We calculated the formation energy, net spin moment per atom and volume per atom of 10 crystals that contain calcium with PBE, using VASP 6.6.1. The results are shown in the table below. The column with the mean atomic mass is different from the others, because it depends only on the formula and not on any calculation.

```
crystal     structure  formation energy (eV/atom)  mean atomic mass (u)  net moment per atom (μB)  volume per atom (Å³)
RbCaMn4Sb4     P4/mmm                       -0.21                    83                      0.00                 26.21
Ca5Ni2Sb6        Pbam                       -0.64                    81                      0.00                 28.20
Ca6Mn2Sn7        C2/m                       -0.47                    79                      0.51                 27.88
CaCr2Ga9       P6/mmm                       -0.12                    64                      0.00                 17.38
CaMn4Pd        Cmc2_1                        0.27                    61                      0.00                 17.70
Ca7Fe4Ge13       P4/m                       -0.41                    60                      0.21                 19.74
CaRu2PbO6      P4/mmm                       -1.32                    55                      0.37                 12.37
RbCaCo4P4      P4/mmm                       -0.71                    49                      0.05                 17.11
Ca2Ni21B6       Fm-3m                       -0.24                    48                      0.00                 10.39
CaHfFe2O6         R32                       -2.12                    43                      0.60                 10.66
```

As a rule, crystals with a larger net spin moment per atom have a lower formation energy, though the rule does not hold in every case. Ca6Mn2Sn7 does not follow this pattern. Its net spin moment per atom of 0.51 μB is larger than the 0.05 μB of RbCaCo4P4, yet its formation energy, -0.47 eV/atom, is higher than that of RbCaCo4P4 (-0.71 eV/atom).